# Gold-doped crystals compared by distance to the site's neighbours and substitution energy

Here we compare 11 gold-doped crystals. We calculate their distance to the site's neighbours and substitution energy with SevenNet-l3i5, using SevenNet 0.13.0.

| crystal | crystal structure | defect | mean distance to neighbours (Å) | substitution energy (eV) |
|---|---|---|---|---|
| Ag | fcc | Au-doped, cell of 27 atoms | 2.9471 | -0.2 |
| Li | R-3m | Au-doped, cell of 48 atoms | 2.8971 | -1.5 |
| Pd | fcc | Au-doped, cell of 27 atoms | 2.8175 | -0.3 |
| Ru | fcc | Au-doped, cell of 27 atoms | 2.7757 | 1.0 |
| PdSe2 | Pa-3 | Au-doped, cell of 24 atoms | 2.7699 | 0.9 |
| Al2CuIr | P6_3mc | Au-doped, cell of 32 atoms | 2.7214 | 1.0 |
| MgVAs2 | P6_3/mmc | Au-doped, cell of 32 atoms | 2.6887 | 0.0 |
| BaSi2 | Pnma | Au-doped, cell of 48 atoms | 2.6510 | -0.2 |
| Co | fcc | Au-doped, cell of 27 atoms | 2.5882 | 1.0 |
| Pd4Pt2Si3 | Amm2 | Au-doped, cell of 36 atoms | 2.5575 | 1.3 |
| Pd2Si | Pnma | Au-doped, cell of 24 atoms | 2.5151 | 1.3 |

The distance to the site's neighbours is largest for Au-doped Ag and smallest for Au-doped Pd2Si: 2.9471 Å against 2.5151 Å. Crystals with a higher substitution energy mostly have a smaller distance to the site's neighbours.

The tendency fails for Au-doped Ru against Au-doped BaSi2: the substitution energy of Au-doped Ru is higher (1.0 eV versus -0.2 eV), and still its distance to the site's neighbours is larger (2.7757 Å versus 2.6510 Å). The 3 crystals that contain silicon have a mean distance to the site's neighbours of 2.5745 Å, while the others average 2.7757 Å. The defect energies assume neutral defects and atoms exchanged with the pure elements.